Gap between filled and empty levels and maximum atomic spin moment of point defects in crystals that contain oxygen

These 11 point defects in crystals that contain oxygen are listed with their gap between filled and empty levels and maximum atomic spin moment, which we calculated with PBE in CP2K. The atoms sit where a prior r2SCAN relaxation put them.

```
crystal,crystal structure,defect,gap between filled and empty levels (eV),max. spin moment of an atom (μB)
BaTiO3,Pm,"O vacancy (next to 1 Ti), cell of 29 atoms",0.00,0.00
Mg2Hf3O8,P6_3mc,"Hf vacancy, cell of 25 atoms",0.00,0.00
MgO,rock salt,"Mg vacancy, cell of 53 atoms",0.00,0.23
Zr2HfTiO8,C222,"Sb-doped, cell of 36 atoms",0.20,0.37
Zn2Ni3O8,P6_3mc,"Zn vacancy (4-fold site), cell of 25 atoms",0.00,0.38
TeO2,P4_12_12,"F interstitial, cell of 25 atoms",0.12,0.45
Li2GeO3,Cmc2_1,"Al-doped, cell of 36 atoms",0.32,0.46
NaNO2,Imm2,12.5% C,1.06,0.55
YNbO4,P2/c,"Y vacancy, cell of 23 atoms",0.49,0.57
Na2MoO4,spinel,"N-doped, cell of 28 atoms",0.38,0.84
Ta3VO10,Pm,5% N,0.59,0.90
```

Crystals with a larger maximum atomic spin moment tend to have a larger gap between filled and empty levels as well, though not in every case. N-doped Na2MoO4 breaks this: its maximum atomic spin moment is larger than that of NaNO2 with 12.5% C, 0.84 μB against 0.55 μB, yet its gap between filled and empty levels is smaller, 0.38 eV against 1.06 eV.